**Computed Fermi velocity, density and density of states near the Fermi level for crystals that contain oxygen**

Listed below are 7 crystals that contain oxygen together with their Fermi velocity, density and density of states near the Fermi level. These values were obtained from PBEsol calculations in GPAW. Unlike the other columns, the mean atomic mass derives from the chemical formula alone.

| crystal | structure | mean Fermi velocity (×10⁵ m/s) | density (g/cm³) | mean atomic mass (u) | DOS within 0.2 eV of the Fermi level (states/eV per atom) |
|---|---|---|---|---|---|
| RbO | rock salt | 1.445 | 3.86 | 50.73 | 3.38 |
| VSiO2 | R-3m | 3.615 | 4.79 | 27.76 | 0.64 |
| CuPbO2 | P4/mmm | 4.525 | 9.33 | 75.69 | 0.35 |
| IrO2 | fluorite | 4.641 | 12.71 | 74.74 | 0.46 |
| OsO3 | ReO3 type | 7.192 | 7.70 | 59.56 | 0.37 |
| NaWO2 | R-3m | 7.224 | 9.65 | 59.71 | 0.22 |
| ReO3 | ReO3 type | 8.819 | 7.41 | 58.55 | 0.21 |

At 3.38 states/eV per atom, the density of states near the Fermi level of RbO is the highest in this set. That of ReO3, at 0.21 states/eV per atom, is the lowest. The data indicate that density of states near the Fermi level and Fermi velocity tend to move in opposite directions. A higher density of states near the Fermi level is mostly accompanied by a lower Fermi velocity. This does not hold for IrO2 and CuPbO2. The density of states near the Fermi level is 0.46 states/eV per atom for IrO2 and 0.35 states/eV per atom for CuPbO2, whereas the Fermi velocity is 4.641 ×10⁵ m/s for IrO2 and 4.525 ×10⁵ m/s for CuPbO2, so that the Fermi velocity of IrO2 is higher.